Here we look at 8 crystals of space group R-3m. For each one, PET-OMat-S+D3(BJ) calculations in UPET 0.3.1 gave the density and minimum optical phonon frequency shown in the table.

| crystal | density (g/cm³) | min. optical phonon at Γ (cm⁻¹) |
|---|---|---|
| NaRuO2 | 6.041 | 180.7 |
| As | 5.888 | 171.0 |
| NaInSe2 | 5.192 | 94.8 |
| KLaO2 | 4.740 | 90.9 |
| CoAgO2 | 7.583 | 88.2 |
| GaAgO2 | 7.141 | 80.4 |
| Sb2Te2Se | 6.389 | 44.4 |
| TaAlO4 | 7.895 | -74.0 |

NaRuO2 has the highest minimum optical phonon frequency, 180.7 cm⁻¹, and TaAlO4 the lowest, -74.0 cm⁻¹. There is a clear tendency in the table. Crystals whose density is higher usually have a minimum optical phonon frequency that is lower. KLaO2 and NaRuO2 break the rule: NaRuO2 has a higher density (6.041 g/cm³ against 4.740 g/cm³) and still a higher minimum optical phonon frequency (180.7 cm⁻¹ against 90.9 cm⁻¹). When a phonon frequency in the table is negative, it is really imaginary. The structure is then not stable in the form given.